Point defects in crystals that contain nitrogen: change in volume per atom and distance to the site's neighbours

Listed are 15 point defects in crystals that contain nitrogen with their change in volume per atom and distance to the site's neighbours, all computed at the PET-OMat-S level in UPET.

```
crystal     crystal structure                                               defect  change in volume (%)  mean distance to neighbours (Å)
Y3Sc2InN6                P3m1                           Zr-doped, cell of 36 atoms                   0.2                           2.2760
Si3N4                    P31c                           Pd-doped, cell of 28 atoms                   3.0                           1.9981
HfAlN                  Pmn2_1                                                25% C                   0.2                           2.0282
SiGe2Sn3N8                 Pm                           Sb-doped, cell of 42 atoms                   0.4                           2.0114
Al3PN2                   P3m1                                              8.33% C                   0.2                           1.9688
PtN2                     Pa-3                           In-doped, cell of 48 atoms                   1.4                           2.1955
Nb3RuN4                  P3m1  8.33% Sn, −0.75% biaxial strain in the (0001) plane                   3.7                           2.5573
ScInN2                   P3m1                                             11.1% Ti                  -1.6                           1.9602
AlIn2N3                 P-3m1                                               25% Sn                   1.9                           2.3273
Sc3GaN4                P4/mmm                                             12.5% Si                  13.7                           2.4499
TaNb2CN2                 P3m1                                               25% Bi                   8.1                           2.6998
Sc3Al2N5                 R-3m                                             11.1% Hf                   0.3                           2.1991
Hf5TiN6                 P-3m1                                              16.7% C                   1.2                           2.2185
Mg2SiSnN4                 I-4                            B-doped, cell of 32 atoms                  -1.8                           1.6260
In3AsPN                  P3m1                                                25% O                   2.8                           2.5722
```

The distance to the site's neighbours mostly follows the change in volume per atom, being larger in crystals whose change in volume per atom is larger. Against this, Pd-doped Si3N4 has a larger change in volume per atom than Zr-doped Y3Sc2InN6 (3.0 % against 0.2 %) but a smaller distance to the site's neighbours (1.9981 Å against 2.2760 Å). The change in volume per atom ranges from -1.8 % for B-doped Mg2SiSnN4 to 13.7 % for Sc3GaN4 with 12.5% Si.